Table of distance to the site's neighbours and change in volume per atom for point defects in crystals that contain nitrogen

Listed below are the distance to the site's neighbours and change in volume per atom of 7 point defects in crystals that contain nitrogen. All values were calculated with SevenNet-0 in SevenNet.

```
crystal,crystal structure,defect,mean distance to neighbours (Å),change in volume (%)
ScN,rock salt,"Hf-doped, cell of 32 atoms",2.2227,0.370
Ti4NbC2N3,R3m,16.7% O,2.1866,0.186
AlGa5N6,Cm,"Si-doped, cell of 48 atoms",1.7906,-0.571
Zr3CN2,C2/m,"P-doped, cell of 24 atoms",2.4735,3.161
AlN,zinc blende,"Ge-doped, cell of 54 atoms",1.9066,0.464
Ta3NbN4O4,Cm,25% C,1.9974,1.286
NbN,WC type,"Cl-doped, cell of 36 atoms",2.4291,1.926
```

In the table, the largest change in volume per atom belongs to P-doped Zr3CN2 (3.161 %) and the smallest change in volume per atom to Si-doped AlGa5N6 (−0.571 %). Where the change in volume per atom is larger, the distance to the site's neighbours is mostly larger as well. Against this tendency, Ge-doped AlN has a larger change in volume per atom than Ti4NbC2N3 with 16.7% O (0.464 % and 0.186 %) and still a smaller distance to the site's neighbours (1.9066 Å and 2.1866 Å).